### Computed mean nearest-neighbour distance and density of states near the Fermi level for a set of crystals that contain zirconium

Using VASP 6.6.1 at the PBEsol level, we have calculated the mean nearest-neighbour distance and density of states near the Fermi level of 13 crystals that contain zirconium. The results are collected in the table below. Unlike the other columns, the mean atomic mass is determined by the formula and not by calculation.

\begin{tabular}{lrrrr}
\hline
crystal & structure & mean atomic mass (u) & mean nearest-neighbour distance (Å) & DOS within 0.2 eV of the Fermi level (states/eV per atom) \\
\hline
ZrPb2O & Cmmm & 130 & 2.60 & 0.624 \\
ZrIn & CsCl type & 103 & 3.04 & 1.304 \\
ZrAg2 & I4/mmm & 102 & 2.87 & 0.534 \\
ZrHf4N5 & I4/m & 88 & 2.23 & 0.303 \\
ZrPtP2 & P4/nmm & 87 & 2.61 & 0.469 \\
ZrAlPd2 & Heusler & 83 & 2.77 & 0.671 \\
Zr2Ge2SnC & I-4m2 & 76 & 2.39 & 0.425 \\
SrZrPd2P2 & R3m & 76 & 2.58 & 0.156 \\
ZrInNi4 & F-43m & 73 & 2.55 & 0.848 \\
ZrNi2 & cubic Laves & 70 & 2.57 & 1.027 \\
ZrAlW2C4 & C2/m & 67 & 2.16 & 0.291 \\
Zr3Al3NiCu2 & P-62m & 60 & 2.56 & 0.541 \\
Ba2ZrVO6 & P4/mmm & 51 & 2.15 & 0.251 \\
\hline
\end{tabular}

- Of the crystals considered, ZrIn has the largest mean nearest-neighbour distance, at 3.04 Å, whereas Ba2ZrVO6 has the smallest, at 2.15 Å.
- On the whole, the data show a positive tendency, with a higher mean atomic mass mostly found alongside a larger mean nearest-neighbour distance.
- One exception is ZrNi2 relative to ZrHf4N5. The mean nearest-neighbour distance is 2.57 Å for ZrNi2 and 2.23 Å for ZrHf4N5, but the mean atomic mass of ZrNi2, 70 u, is lower than the 88 u of ZrHf4N5.
- A further exception is found for ZrAg2 and ZrPb2O: ZrAg2 has the larger mean nearest-neighbour distance of the two (2.87 Å against 2.60 Å), yet its mean atomic mass (102 u) is lower than that of ZrPb2O (130 u).
- The mean nearest-neighbour distance of ZrPb2O (2.60 Å) is very close to that of SrZrPd2P2 (2.58 Å), whereas their mean atomic masses are distinctly different, at 130 u and 76 u respectively.